Using VASP with r2SCAN+rVV10, we computed net spin moment per atom, density of states near the Fermi level and degree of spin polarisation near the Fermi level for 10 crystals of four elements. The values follow. Relaxation of the structures was done earlier with PBEsol.

```
crystal      structure  net moment per atom (μB)  DOS within 0.2 eV of the Fermi level (states/eV per atom)  degree of spin polarisation (%)
MnFe2Co5Pt2       P4mm                      1.89                                                       0.58                               38
MnFeCo2Ni4       P-4m2                      1.54                                                       0.66                               57
MnFeNi3Pd3       P-4m2                      1.28                                                       0.51                               48
FeNi5PdRe       P4/mmm                      0.79                                                       0.90                               11
MnAl2FeSn2       P-4m2                      0.72                                                       0.47                               29
VGeSnC            P3m1                      0.44                                                       0.57                               22
La2CrNiO6          R-3                      0.40                                                       0.52                              100
Al4CoNiPd2        I4mm                      0.19                                                       0.33                               12
Co3RuSi3Ge          R3                      0.15                                                       0.41                               56
Mg2ZnCuO4         P4mm                      0.13                                                       0.13                               93
```

A larger net spin moment per atom mostly goes with a higher density of states near the Fermi level. One case against the tendency is MnFe2Co5Pt2 versus FeNi5PdRe: net spin moment per atom 1.89 μB against 0.79 μB, but density of states near the Fermi level 0.58 states/eV per atom against 0.90 states/eV per atom, so the density of states near the Fermi level of MnFe2Co5Pt2 is lower.